For 14 crystals of space group Imm2 that contain phosphorus, the density, band gap and mean nearest-neighbour distance were calculated with WC, using SIESTA. The results are collected in the following table. It should be kept in mind that some of these crystals existed only on paper, and calculations of this kind did not establish whether each could be made.

```
crystal       density (g/cm³)  band gap (eV)  mean nearest-neighbour distance (Å)
Al5As4P                   3.4          1.354                               2.4338
Al2GaAsP2                 3.4          1.369                               2.3959
Al3SbAsP                  3.5          1.049                               2.4798
In8Sb6AsP                 5.5          0.000                               2.7247
Al5AsP4                   2.6          1.298                               2.3854
Ga3As2P                   4.9          0.796                               2.4039
In3SbAsP                  5.3          0.000                               2.6555
Ga3SbAsP                  5.0          0.203                               2.4741
GaSb2AsP2                 4.7          0.000                               2.5538
Al3Ga2As4P                4.0          1.220                               2.4468
AlGaIn6Sb6P2              5.3          0.000                               2.6214
ZrMoP2                    6.4          0.000                               2.5017
NiSi2P3                   3.3          0.000                               2.2075
AlIn2SbP2                 4.5          0.312                               2.5416
```

Crystals with a higher density tended to have a smaller band gap. One exception was Ga3As2P: its density was higher than that of NiSi2P3 (4.9 g/cm³ against 3.3 g/cm³), yet its band gap, 0.796 eV, was larger than the 0.000 eV of NiSi2P3. The band gap decreased step by step along the series Al3SbAsP 1.049 eV, Ga3SbAsP 0.203 eV, In3SbAsP 0.000 eV, in which one element moved down its group and nothing else changed. Averaged over the 7 crystals that contain aluminium, the band gap came to 0.943 eV, against 0.143 eV for the remaining crystals.